## Computed density of states near the Fermi level and Fermi velocity in crystals that contain niobium

Using VASP 6.6.1 with SCAN, I calculated the density of states near the Fermi level and Fermi velocity of 8 crystals that contain niobium, as listed below. I used structures that had been relaxed beforehand with PBEsol. The mean atomic mass was not a result of the calculations but followed from the formula.

```
crystal  structure  DOS within 0.2 eV of the Fermi level (states/eV per atom)  mean atomic mass (u)  mean Fermi velocity (×10⁵ m/s)
NbGe2Sb        R3m                                                      0.530                 89.98                           3.854
ZrNbSiC        R3m                                                      0.634                 56.06                           3.865
NbAlRu2     P4/mmm                                                      0.287                 80.51                           4.591
NbPtSi2       Pmmm                                                      0.562                 86.04                           5.039
Nb2SiC        R-3m                                                      0.649                 56.48                           5.153
NbMoN2      P4/mmm                                                      0.585                 54.22                           5.747
TiNbCN         R3m                                                      0.324                 41.70                           6.653
ZrNbN2      P4/mmm                                                      0.417                 53.04                           8.880
```

In terms of density of states near the Fermi level, Nb2SiC was at the top with 0.649 states/eV per atom and NbAlRu2 at the bottom with 0.287 states/eV per atom. Plotting the Fermi velocity against the density of states near the Fermi level for these crystals gave no clear pattern. Averaged over the 3 crystals that contain silicon, the density of states near the Fermi level was 0.615 states/eV per atom. For the others the mean was 0.429 states/eV per atom.